**Overview of lattice parameter a and basal-plane product of resistivity and mean free path for crystals of space group I4/mmm that contain hydrogen**

I've put the lattice parameter a and basal-plane product of resistivity and mean free path of 6 crystals of space group I4/mmm that contain hydrogen into the table below. The figures come from PBEsol calculations run in VASP. The mean atomic mass isn't a calculated result, of course: it follows directly from the formula.

| crystal | mean atomic mass (u) | a (Å) | basal-plane product of resistivity and mean free path (×10⁻¹⁶ Ω m²) |
|---|---|---|---|
| Cu2PdH2 | 47.1 | 2.8244 | 9.601 |
| Li2PdH2 | 24.5 | 3.0545 | 23.038 |
| HfH2 | 60.2 | 3.4699 | 19.226 |
| TiH2 | 16.6 | 3.1774 | 15.776 |
| Ag2PdH2 | 64.8 | 3.1456 | 12.062 |
| Na2PdH2 | 30.9 | 3.5206 | 35.359 |

The basal-plane product of resistivity and mean free path ranges from 9.601 ×10⁻¹⁶ Ω m² for Cu2PdH2 up to 35.359 ×10⁻¹⁶ Ω m² for Na2PdH2. If you compare two crystals, the one with the larger basal-plane product of resistivity and mean free path usually has the larger lattice parameter a as well. Li2PdH2 has a larger basal-plane product of resistivity and mean free path than TiH2 (23.038 ×10⁻¹⁶ Ω m² against 15.776 ×10⁻¹⁶ Ω m²), but its lattice parameter a, 3.0545 Å, is smaller than that of TiH2, 3.1774 Å.